### Comparing band gaps in crystals that contain zinc

The table below collects the band gaps for 17 crystals that contain zinc, computed with PBEsol in GPAW. For the structures, we used ones already relaxed with r2SCAN, a separate method from the one used here. The mean atomic mass column isn't a calculated result, since it simply follows from the formula.

```
crystal      structure  mean atomic mass (u)  band gap (eV)
ZnPbTe2           R-3m                131.94          0.000
ZnCuAgSnTe4        I-4                108.24          0.000
ZnHgSe2         Pmn2_1                105.98          0.000
Zn3SnTe4        P4/mmm                103.16          0.000
ZnSnTeSe        P4/mmm                 97.67          0.000
ZnIn2Se4         I-42m                 87.27          0.829
ZnBeTe2          P-4m2                 82.40          1.796
Cu2ZnSnSe4       I-42m                 78.38          0.000
Zn2GaAgSe4       I-42m                 78.03          0.663
ZnCd3S4          I-42m                 66.36          1.151
Zn2SeS            C2/m                 60.45          0.000
ZnBeSe2         Pmn2_1                 58.08          2.230
Zn2BeSe2S         P3m1                 54.96          1.823
ZnS          NiAs type                 48.72          0.313
ZnRh2O4         spinel                 47.89          0.785
MgTiZnSnO6          R3                 35.23          2.745
Zn2Al3GaO8          Cm                 29.24          2.252
```

Here's one grouping: 3 crystals that contain beryllium, with a mean band gap of 1.950 eV, and the others, with a mean of 0.624 eV. Broadly, crystals with a larger band gap have a lower mean atomic mass, though not every pair follows this. One exception is ZnIn2Se4 against Zn2SeS: ZnIn2Se4 has the larger band gap (0.829 eV against 0.000 eV), yet its mean atomic mass is higher, 87.27 u against 60.45 u.